# Films with (001) faces: electron affinity, mean nearest-neighbour distance, surface energy and band gap

The table below lists electron affinity, mean nearest-neighbour distance, surface energy and band gap for 13 films with (001) faces, calculated with LDA in SIESTA 5.4.2.

```
crystal	crystal structure	film	electron affinity (eV)	mean nearest-neighbour distance (Å)	surface energy (J/m²)	band gap (eV)
MgF2(001)	rutile	13.8 Å	1.6	1.9340	1.387	6.2
NaCl(001)	rock salt	14.0 Å	1.4	2.7259	0.282	5.2
Li2TiF6(001)	P4_2/mnm	13.4 Å	3.6	1.8702	0.487	4.6
ZnF2(001)	rutile	6.3 Å	3.9	1.9052	1.081	4.2
SrWO4(001)	I4_1/a	8.9 Å	3.0	1.9035	0.675	4.2
MgO(001)	rock salt	10.5 Å	1.3	2.0834	1.274	4.1
ZrTiO4(001)	I4_1/a	5.2 Å	4.3	1.8686	1.398	3.2
TiO2(001)	Pbcn	4.9 Å	4.7	1.8001	1.374	2.4
NbInO4(001)	P2/c	7.7 Å	4.3	1.9244	1.647	2.4
MgGeO3(001)	Pnma	5.0 Å	4.2	1.8683	1.576	2.1
SiO2(001)	rutile	4.0 Å	5.2	1.6534	3.733	1.9
PbS(001)	rock salt	11.8 Å	3.4	2.7604	0.383	1.1
SnO2(001)	rutile	8.0 Å	6.3	2.0148	2.301	0.3
```

In most pairs of crystals, the one with the higher surface energy also has the larger electron affinity. Compare MgO(001) and PbS(001): MgO(001) has the higher surface energy (1.274 J/m², 0.383 J/m²), yet its electron affinity of 1.3 eV is smaller than that of PbS(001), 3.4 eV. The surface energy of MgF2(001) is 1.387 J/m², close to 1.374 J/m² for TiO2(001). Their electron affinity values, 1.6 eV and 4.7 eV, are clearly apart.